**Calculated shear modulus and longitudinal speed of sound of crystals of space group C2/m**

This table gives shear modulus and longitudinal speed of sound for 9 crystals of space group C2/m. Calculations done in UPET 0.3.1 at the PET-OMAD-S level.

\begin{tabular}{lrr}
\hline
crystal & shear modulus (GPa) & longitudinal speed of sound (km/s) \\
\hline
MgSn2Pb3Te6 & 22.81 & 3.20 \\
CsK2La3S6 & 18.94 & 4.06 \\
BaMg2SbAs & 27.48 & 4.21 \\
Mg5Te3Se2 & 34.22 & 4.62 \\
AlIn2Cu3O6 & 53.76 & 5.98 \\
TiTa2Al9 & 85.89 & 6.30 \\
NbW2Si4Ge2 & 140.74 & 6.33 \\
Sc2GaCu3O6 & 49.47 & 6.46 \\
YSc2Ga3N6 & 113.41 & 7.36 \\
\hline
\end{tabular}

Sorting by shear modulus roughly sorts by longitudinal speed of sound too. A higher shear modulus mostly goes with a higher longitudinal speed of sound. Not all pairs follow. For TiTa2Al9, shear modulus is 85.89 GPa and longitudinal speed of sound is 6.30 km/s. For Sc2GaCu3O6, shear modulus is 49.47 GPa and longitudinal speed of sound is 6.46 km/s. So the higher shear modulus comes with the lower longitudinal speed of sound here. YSc2Ga3N6 has the highest longitudinal speed of sound in the table, 7.36 km/s. MgSn2Pb3Te6 has the lowest, 3.20 km/s.